Using CP2K 2026.2 and the PBE+D3 method, we computed the band gap and density for 15 crystals of space group Pmm2, and the table gathers them in one place. The mean atomic mass was not computed in the calculations but derived from the formula. The band gaps that PBE+D3 produces are typically somewhat smaller than measured values.

\begin{tabular}{lrrr}
\hline
crystal & band gap (eV) & mean atomic mass (u) & density (g/cm³) \\
\hline
GaIn5Bi5P & 0.00 & 143.3 & 8.16 \\
In3Bi2Sb & 0.00 & 147.4 & 8.02 \\
Hg4Te2SeS & 0.00 & 146.1 & 7.68 \\
In4B4Bi5As3 & 0.00 & 110.8 & 7.12 \\
LuGaAsP & 0.22 & 87.6 & 5.58 \\
Al2In4As3N3 & 0.00 & 65.0 & 5.50 \\
GaInSbAs & 0.00 & 95.3 & 5.39 \\
GaIn3As3P & 0.00 & 83.7 & 5.18 \\
AlGaIn2As3P & 0.32 & 72.8 & 4.77 \\
AlGaIn2As2P2 & 0.53 & 67.3 & 4.54 \\
AlGaIn2AsP3 & 0.87 & 61.8 & 4.30 \\
AlGaSbP & 0.24 & 62.4 & 4.16 \\
AlGaIn2P4 & 1.21 & 56.3 & 4.04 \\
Al4Sb3P & 0.62 & 63.0 & 3.85 \\
Ca2Mg2As2IBr & 1.13 & 60.7 & 2.89 \\
\hline
\end{tabular}

On the whole, the density and the band gap move in opposite directions: where the density is higher, the band gap is usually smaller. Compare LuGaAsP and GaIn3As3P: the density is higher for LuGaAsP (5.58 g/cm³, against 5.18 g/cm³), while the band gap is larger (0.22 eV, against 0.00 eV). The 3 crystals that contain bismuth have a mean band gap of 0.00 eV, while the rest average 0.43 eV.